### Computed defect formation energy, density of states near the Fermi level, maximum shift of a host atom and outward shift of the neighbours of point defects in crystals that contain tellurium

For 8 point defects in crystals that contain tellurium I calculated the defect formation energy, density of states near the Fermi level, maximum shift of a host atom and outward shift of the neighbours with PBE+D3(BJ), running the calculations in VASP. The results are in the table that follows.

\begin{tabular}{lrrrrrr}
\hline
crystal & crystal structure & defect & defect formation energy (eV) & DOS within 0.4 eV of the Fermi level (states/eV per atom) & max. shift of a host atom (Å) & mean outward shift of neighbours (Å) \\
\hline
NbTeSe & P-6m2 & Nb vacancy (next to 6 Te), cell of 23 atoms & 2.35 & 0.62 & 0.077 & -0.01 \\
PtTe2 & CdI2 type & Pt vacancy, cell of 26 atoms & 1.98 & 0.44 & 0.085 & 0.08 \\
WMo3Te5Se3 & Pm & Te vacancy (site 3 of 5), cell of 23 atoms & 2.87 & 0.41 & 0.095 & -0.02 \\
W3MoTe4S4 & Pm & S vacancy (site 4 of 4), cell of 23 atoms & 2.83 & 0.38 & 0.152 & 0.09 \\
Hf2Te3Se & P3m1 & Hf vacancy (next to 6 Te), cell of 23 atoms & 3.55 & 0.48 & 0.154 & -0.13 \\
InBi2SbTe6 & R3m & Te vacancy (site 1 of 6), cell of 29 atoms & 1.53 & 0.27 & 0.298 & 0.29 \\
Sn2TeS3 & P3m1 & Sn-on-S antisite (site 2 of 3), cell of 24 atoms & 1.03 & 0.40 & 0.311 & -0.03 \\
Hf2TeSe2S & P3m1 & Hf vacancy (next to 3 S and 3 Se), cell of 23 atoms & 6.56 & 0.32 & 0.632 & 0.10 \\
\hline
\end{tabular}

Of all the crystals here, the Hf vacancy in Hf2TeSe2S has the largest maximum shift of a host atom (0.632 Å), while the Nb vacancy in NbTeSe has the smallest (0.077 Å). As a tendency, the density of states near the Fermi level falls as the maximum shift of a host atom rises in this table. Compare the Hf vacancy in Hf2Te3Se with the Te vacancy in WMo3Te5Se3. Although the Hf vacancy in Hf2Te3Se has the larger maximum shift of a host atom, 0.154 Å against 0.095 Å, its density of states near the Fermi level of 0.48 states/eV per atom is higher than that of the Te vacancy in WMo3Te5Se3, 0.41 states/eV per atom. Of the crystals in the table, 3 contain sulfur. Their mean maximum shift of a host atom is 0.365 Å, while the others average 0.142 Å.